Using r2SCAN+rVV10 as implemented in the unnamed plane-wave code, we computed the distance to the site's neighbours and substitution energy of 13 nickel-doped crystals. The table below summarizes these values.

```
crystal,crystal structure,defect,mean distance to neighbours (Å),substitution energy (eV)
GeO2,P3_121,"Ni-doped, cell of 27 atoms",1.787,5.0
PbTe,rock salt,"Ni-doped, cell of 32 atoms",3.015,2.0
AlGa3P4,P-43m,"Ni-doped, cell of 32 atoms",2.259,1.9
PbS,rock salt,"Ni-doped, cell of 32 atoms",2.924,1.6
CaLiSn,P-6m2,"Ni-doped, cell of 36 atoms",2.671,1.3
PtSn2,fluorite,"Ni-doped, cell of 24 atoms",2.718,1.0
Al4RhRu3,Im-3m,"Ni-doped, cell of 32 atoms",2.563,0.8
InPd3,I4/mmm,"Ni-doped, cell of 32 atoms",2.771,0.7
Ga3Pt2,P-3m1,"Ni-doped, cell of 30 atoms",2.625,0.7
PtMo3,Pm-3n,"Ni-doped, cell of 32 atoms",2.716,0.6
Pd2Si,P-62m,"Ni-doped, cell of 27 atoms",2.324,0.3
YGa5Co,P4/mmm,"Ni-doped, cell of 28 atoms",2.463,-0.2
CoCuSn4,P4/mmm,"Ni-doped, cell of 24 atoms",2.681,-0.8
```

Within this table, the distance to the site's neighbours and the substitution energy show no clear relation to each other. The defect energies are for neutral defects, where atoms are exchanged with the pure elements.